The table lists the density of states near the Fermi level and density of 16 crystals of space group I4/mcm, calculated with PBEsol in VASP.

```
crystal  DOS within 0.2 eV of the Fermi level (states/eV per atom)  density (g/cm³)
MnCdO3                                                        0.08              7.1
SrNbO3                                                        0.26              5.9
TiSb2                                                         0.33              7.7
Al2Au                                                         0.35              8.1
ZnCdTe2                                                       0.52              7.3
GaInSe3                                                       0.55              6.0
Ta2Si                                                         0.56             13.6
RuPbO3                                                        0.63              9.8
Th2In                                                         0.98             10.9
Co2B                                                          1.06              8.5
Th2Pd                                                         1.09             12.4
Ti2Fe                                                         1.13              5.8
Co2Ru                                                         1.26              9.7
Zr2Cu                                                         1.27              7.4
Ti2Ni                                                         1.50              6.0
RbN3                                                          1.52              1.6
```

The highest density in the table belongs to Ta2Si (13.6 g/cm³), the lowest to RbN3 (1.6 g/cm³). Knowing the density of states near the Fermi level of a crystal in this table says little about its density. GaInSe3 and Ta2Si have nearly the same density of states near the Fermi level (0.55 states/eV per atom and 0.56 states/eV per atom) but clearly different density (6.0 g/cm³ and 13.6 g/cm³).